## Point defects in crystals that contain tantalum: density of states near the Fermi level and substitution energy

The following table holds calculated values. It gives the density of states near the Fermi level and substitution energy for 15 point defects in crystals that contain tantalum. The calculations used PBE+D3(BJ) in VASP.

```
crystal	crystal structure	defect	DOS within 0.4 eV of the Fermi level (states/eV per atom)	substitution energy (eV)
TaAsCl	P-6m2	S-doped, cell of 24 atoms	0.463	-0.9
TaNbSeS3	P3m1	Sc-doped, cell of 24 atoms	0.589	-0.5
TaMoTe2S2	P-6m2	I-doped, cell of 24 atoms	0.485	-0.3
HfTaSe4	P-6m2	I-doped, cell of 24 atoms	0.536	-0.2
TaWSeS3	P3m1	Nb-doped, cell of 24 atoms	0.350	-0.1
TaMoS4	P-6m2	V-doped, +1% biaxial strain in the (0001) plane, cell of 24 atoms	0.448	0.2
TaMoSe2S2	P3m1	I-doped, cell of 24 atoms	0.258	0.5
TaWSe4	P-6m2	I-doped, cell of 24 atoms	0.341	0.8
TaMoSe4	P-6m2	P-doped, cell of 24 atoms	0.373	1.3
TaSe2	P6_3/mmc	P-doped, cell of 24 atoms	0.644	1.4
TaW2MoS8	P-6m2	N-doped, cell of 36 atoms	0.188	1.4
Ta2CS2	R-3m	P-doped, cell of 35 atoms	0.246	1.7
TaNbTe2Se2	P-6m2	Sb-doped, cell of 24 atoms	0.748	1.8
Hf3Ta2Se4S6	P3m1	As-doped, cell of 45 atoms	0.344	2.0
Ta2Mo2Te3S5	Cm	P-doped, cell of 24 atoms	0.515	2.0
```

In this table, the density of states near the Fermi level and the substitution energy show no clear relation. The density of states near the Fermi level is almost equal for Nb-doped TaWSeS3 (0.350 states/eV per atom) and As-doped Hf3Ta2Se4S6 (0.344 states/eV per atom). The substitution energy is not. It is −0.1 eV for Nb-doped TaWSeS3 and 2.0 eV for As-doped Hf3Ta2Se4S6. The defects are neutral. Their energies are for atoms exchanged with the pure elements.